Calculated work function, surface energy and density of states near the Fermi level for films that contain silicon

Below are the work function, surface energy and density of states near the Fermi level of 12 films that contain silicon. Every value was computed with r2SCAN using GPAW.

```
crystal        crystal structure    film  work function (eV)  surface energy (J/m²)  DOS within 0.2 eV of the Fermi level (states/eV per atom)
TaSiC2(11-20)                R3m   9.6 Å                3.99                  1.942                                                      0.227
CoPtSiGe(010)             Pmc2_1  18.1 Å                4.64                  1.885                                                      0.286
FeSi(110)              CsCl type  13.5 Å                4.96                  1.819                                                      0.295
TaW3Si8(001)                C2/m  11.9 Å                4.36                  2.445                                                      0.374
NiSi(001)                  P2_13   4.5 Å                4.80                  0.987                                                      0.389
HfSi(100)                   Pnma  10.3 Å                2.69                  2.609                                                      0.477
NbWSi4(100)                 Cmmm   9.1 Å                4.14                  2.229                                                      0.493
TiTaSi4(110)                F222   8.3 Å                4.19                  2.538                                                      0.501
NbSi2(0001)               P6_422   4.4 Å                4.35                  2.227                                                      0.550
CoIrSiGe(001)               P2_1  14.1 Å                4.73                  1.432                                                      0.602
TiSiGe(010)                 Fdd2  10.8 Å                3.97                  1.839                                                      0.631
Hf3Si2(100)               P4/mbm  14.0 Å                3.86                  2.493                                                      0.725
```

In this set, NiSi(001) has the lowest surface energy, at 0.987 J/m², and HfSi(100) the highest surface energy, at 2.609 J/m². Crystals with a higher surface energy mostly show a smaller work function, with some exceptions. One exception is TaW3Si8(001) against TiSiGe(010): TaW3Si8(001) has the higher surface energy (2.445 J/m² against 1.839 J/m²), yet its work function is larger, at 4.36 eV compared with 3.97 eV. Of the crystals in the table, 3 contain germanium. Their mean surface energy is 1.719 J/m², while that of the others is 2.143 J/m².